The table lists the longitudinal speed of sound and elastic constant C11 of 17 crystals of space group I-4. All values were calculated with PBEsol in the unnamed plane-wave code.

```
crystal     longitudinal speed of sound (km/s)  C11 (GPa)
Ga5AsP4                                   5.82      139.8
Zn2SiGeP4                                 6.42      137.2
Al5AsP4                                   7.35      133.9
Zn2SiSnP4                                 5.93      124.2
GaAg2BS4                                  4.92      115.4
MgBeSi2As4                                5.64      106.8
In5AsP4                                   4.63       99.1
MgBeGe2As4                                4.96       95.0
Hg2GeSnAs4                                3.65       81.3
GaCuHg2Se4                                3.51       77.6
BeCd4Se5                                  3.85       77.5
GaAuSiSe4                                 3.31       58.3
GaPO4                                     4.07       56.8
CaGaInTe4                                 2.63       55.6
CaIn2Te4                                  2.18       52.1
LiAl2AgTe4                                3.50       52.0
AlAgSiTe4                                 3.32       49.4
```

A trend links the two properties. When the elastic constant C11 is higher, the longitudinal speed of sound is usually higher as well. An exception is GaCuHg2Se4. Its elastic constant C11 of 77.6 GPa is higher than the 56.8 GPa of GaPO4. Its longitudinal speed of sound of 3.51 km/s is lower than the 4.07 km/s of GaPO4. Consider Al5AsP4 7.35 km/s, Ga5AsP4 5.82 km/s, In5AsP4 4.63 km/s. Here one element is replaced by the next one down its group. Each step lowers the longitudinal speed of sound. Whether every crystal here can be made is not settled by these calculations. Some are hypothetical.